### Computed transverse speed of sound, longitudinal speed of sound and formation energy in crystals that contain phosphorus

Calculations with AM05, performed in SIESTA 5.4.2, provide the transverse speed of sound, longitudinal speed of sound and formation energy of the 10 crystals that contain phosphorus gathered in the following table.

```
crystal,structure,transverse speed of sound (km/s),longitudinal speed of sound (km/s),formation energy (eV/atom)
CsK2P,Heusler,1.72,3.12,-0.27
RbMg4As2P,P4/mmm,2.26,3.97,-0.63
Ta2SbPS2,Cm,2.18,4.09,-0.65
LiLaCdP2,Pmmm,2.74,4.77,-0.79
YP,rock salt,3.72,6.20,-1.69
Al4AsP3,P-4m2,4.08,7.20,-0.50
NbP,I4_1md,4.15,7.34,-1.11
GaBP2,P-4m2,4.73,7.78,-0.22
GaB3P4,P-43m,5.72,9.16,-0.24
AlB3P4,P-43m,6.10,9.95,-0.23
```

The longitudinal speed of sound ranges from 3.12 km/s for CsK2P to 9.95 km/s for AlB3P4. On the whole, the longitudinal speed of sound is higher where the transverse speed of sound is higher, although the trend is not strict. Not every pair follows this pattern. Although RbMg4As2P has a higher transverse speed of sound than Ta2SbPS2, 2.26 km/s versus 2.18 km/s, its longitudinal speed of sound of 3.97 km/s is lower than that of Ta2SbPS2, which is 4.09 km/s. The mean longitudinal speed of sound is 8.96 km/s among the 3 crystals that contain boron and 5.24 km/s among the remaining ones. The calculations leave open whether all of these crystals can be made. Several exist, so far, only on paper.